# Sheets that contain nitrogen: ionisation energy and electron affinity

This table covers ionisation energy and electron affinity for 6 sheets that contain nitrogen. The numbers come from calculations. They were run in Quantum ESPRESSO with LDA. The crystal structures were relaxed beforehand with PBE+D3(BJ).

| crystal | form | ionisation energy (eV) | electron affinity (eV) |
|---|---|---|---|
| ZrNCl | 2 layers | 6.8 | 5.0 |
| ZrBrN | turned 180°, Br over N | 6.4 | 4.9 |
| ZrHfN2Cl2 | single layer | 6.9 | 4.9 |
| HfBrN | 3 layers | 6.3 | 4.5 |
| HfIN | 2 layers | 5.2 | 4.3 |
| HfNCl | single layer | 6.4 | 4.3 |

Split the table into two groups. The 3 crystals that contain zirconium have a mean electron affinity of 4.9 eV. The rest average 4.4 eV. The ionisation energy tends to follow the electron affinity. Crystals whose electron affinity is larger mostly have an ionisation energy that is higher. HfBrN and HfNCl break this trend. HfBrN has the larger electron affinity of the two, 4.5 eV against 4.3 eV. Yet its ionisation energy is lower: 6.3 eV against 6.4 eV.